# Debye temperature, Poisson's ratio, volume per atom and Young's modulus in crystals of space group Imma

Calculated with MACE-MPA-0 in MACE: Debye temperature, Poisson's ratio, volume per atom and Young's modulus of 7 crystals of space group Imma.

```
crystal    elastic Debye temperature (K)  Poisson's ratio  volume per atom (Å³)  Young's modulus (GPa)
Sr3SiO                             316.7             0.24                 25.58                     79
CsAlSO                             308.9             0.26                 24.37                     65
MgZnSiS4                           374.0             0.34                 18.99                     73
ScPdIr                             272.3             0.36                 17.24                    132
La2ZrHfO7                          477.5             0.28                 14.49                    217
Y2BiSbO7                           460.9             0.28                 14.20                    191
InCuSnO4                           290.6             0.39                 13.30                     75
```

The Poisson's ratio ranges from 0.24 for Sr3SiO to 0.39 for InCuSnO4. The table shows a tendency: a larger volume per atom goes mostly with a lower Poisson's ratio. ScPdIr and Y2BiSbO7 go against this. ScPdIr has the larger volume per atom (17.24 Å³ against 14.20 Å³), yet its Poisson's ratio is higher: 0.36 against 0.28.